Point defects in crystals that contain chlorine and their calculated change in volume per atom and distance to the site's neighbours

The table lists the change in volume per atom and distance to the site's neighbours of 7 point defects in crystals that contain chlorine. All values were calculated with MACE-MPA-0 in MACE 0.3.16.

| crystal | crystal structure | defect | change in volume (%) | mean distance to neighbours (Å) |
|---|---|---|---|---|
| Li4NCl | C2/m | Mn-doped, −1.5% biaxial strain in the (10-10) plane, cell of 24 atoms | 1.574 | 2.1283 |
| SrCl2 | fluorite | 25% Se | 8.373 | 3.2558 |
| K4Br3Cl | Pm-3m | S-doped, cell of 32 atoms | -1.804 | 3.1088 |
| Ag4Br3Cl | Pm-3m | Zn-doped, cell of 32 atoms | 0.023 | 2.6913 |
| SrBiClO2 | Cmcm | 16.7% Se | 0.352 | 3.6737 |
| Sc2BiClO4 | P4/mmm | 25% P | 0.636 | 2.7453 |
| RbCl | R-3m | 12.5% Ba, +1% biaxial strain in the (111) plane | 1.479 | 3.3580 |

At 3.6737 Å, the distance to the site's neighbours of SrBiClO2 with 16.7% Se is the largest in the set. At 2.1283 Å, that of Mn-doped Li4NCl is the smallest. Within this table, the distance to the site's neighbours and the change in volume per atom show no evident correlation.